Below are 10 point defects in crystals that contain titanium with their distance to the site's neighbours and change in volume per atom, each calculated with r2SCAN using VASP 6.6.1.

| crystal | crystal structure | defect | mean distance to neighbours (Å) | change in volume (%) |
|---|---|---|---|---|
| TiAlRu2 | Heusler | Si-doped, cell of 32 atoms | 2.584 | -0.53 |
| TiH | rock salt | W-doped, cell of 32 atoms | 2.004 | -0.19 |
| TiS2 | Fd-3m | 3.12% Se | 2.556 | 0.28 |
| Ti6CN5 | C2/m | 20% O | 2.195 | 0.56 |
| TiTaNb2C4 | P2/m | 12.5% Hf | 2.254 | 0.65 |
| Ti | hcp | 6.25% Mg | 2.928 | 0.96 |
| TiW7 | Cmmm | 14.3% Ta | 2.786 | 1.43 |
| TiPtSi | Pnma | 25% As | 2.639 | 1.80 |
| Zr2HfTiO8 | Cmmm | 12.5% La | 2.333 | 2.59 |
| BaSrTi2O6 | Amm2 | Zr-doped, cell of 30 atoms | 2.077 | 2.79 |

The distance to the site's neighbours is largest for Ti with 6.25% Mg, with 2.928 Å, and smallest for W-doped TiH, with 2.004 Å. Sorting the crystals by distance to the site's neighbours does not put them in any recognizable order of change in volume per atom.